Computed density and mean nearest-neighbour distance of crystals that contain cobalt

All values in the table below are results of calculations with LDA in CP2K 2026.2. They give the density and mean nearest-neighbour distance of 10 crystals that contain cobalt.

| crystal | structure | density (g/cm³) | mean nearest-neighbour distance (Å) |
|---|---|---|---|
| MnCo2Ge | Heusler | 9.32 | 2.4219 |
| AlCoAg2 | P3m1 | 8.80 | 2.5393 |
| ScCo3B2 | P6/mmm | 6.97 | 2.1358 |
| Co3NiSi4 | R3 | 6.95 | 2.2873 |
| VCoSi | half-Heusler | 6.09 | 2.3033 |
| Co2SeS | P4mm | 6.08 | 2.1698 |
| CoAsO3 | P4mm | 6.04 | 1.8703 |
| Co9S8 | Fm-3m | 5.95 | 2.0998 |
| Al7CoCu4 | Cmm2 | 5.18 | 2.3836 |
| KMg9Co2 | P6/mmm | 2.26 | 2.7367 |

The mean nearest-neighbour distance ranges from 1.8703 Å for CoAsO3 to 2.7367 Å for KMg9Co2. Within this table, the mean nearest-neighbour distance and the density show no clear relation.